Calculated density and volume per atom for crystals that contain titanium

For 15 crystals that contain titanium, the density and volume per atom given here were computed with PBE, using VASP 6.6.1.

```
crystal,structure,density (g/cm³),volume per atom (Å³)
Ti5Nb2C3N4,R3m,6.0,10.194
HfTiCo3Si3Ge,Pm,7.6,13.624
TiTa2Co9,Cmmm,11.0,11.796
LuTiSO6,P312,5.9,11.043
TiTaAl2,P3m1,6.8,17.158
Ti7Al4Ag3,P4mm,5.5,16.590
TiNiPt2Si4,Pm,8.5,14.793
MgTi2GeO6,R3,4.3,11.267
KNaLa2Ti4O12,Imm2,4.9,12.134
TiAlGa2P4,Pm,3.3,21.354
ZrTiN2,R3m,5.0,13.738
Ti4VC5,R-3m,5.1,9.915
BaTi2SnO6,P4mm,5.4,13.877
Ba2SrHf2TiO9,Cmmm,7.2,13.951
Hf3TiS8,P-4m2,5.8,19.933
```

At 11.0 g/cm³, the density of TiTa2Co9 is the highest listed, whereas that of TiAlGa2P4, at 3.3 g/cm³, is the lowest. Plotted against each other, the density and the volume per atom of these crystals scatter without a clear trend. To obtain the density in g/cm³, the mean atomic mass in u is divided by the volume per atom in Å³ and the result is multiplied by 1.6605. Although LuTiSO6 and Hf3TiS8 are almost equal in density (5.9 g/cm³ and 5.8 g/cm³), they differ markedly in volume per atom (11.043 Å³ and 19.933 Å³).